# Status of the density and mean nearest-neighbour distance calculations for crystals of three elements

This report covers 10 crystals of three elements. For each of them I calculated the density and mean nearest-neighbour distance with PBE in VASP, and the table gives the values.

| crystal | density (g/cm³) | mean nearest-neighbour distance (Å) |
|---|---|---|
| CrW3N4 (R-3m) | 13.73 | 2.15 |
| Ta3WO8 (Cmmm) | 9.98 | 2.02 |
| NiPt3S4 (Pmmm) | 8.75 | 2.29 |
| Pb2TeSe (P4/mmm) | 7.84 | 3.20 |
| Pd2TeS3 (P2_1) | 6.35 | 2.45 |
| Ga5In3As8 (Cm) | 5.18 | 2.52 |
| ZnPbS2 (R3m) | 5.17 | 2.49 |
| AlGa3Sb4 (Cm) | 4.99 | 2.69 |
| Sc2Te2Se (P-6m2) | 4.56 | 2.81 |
| VSi5C6 (P-4m2) | 3.40 | 1.90 |

Knowing the density of a crystal here tells me little about its mean nearest-neighbour distance.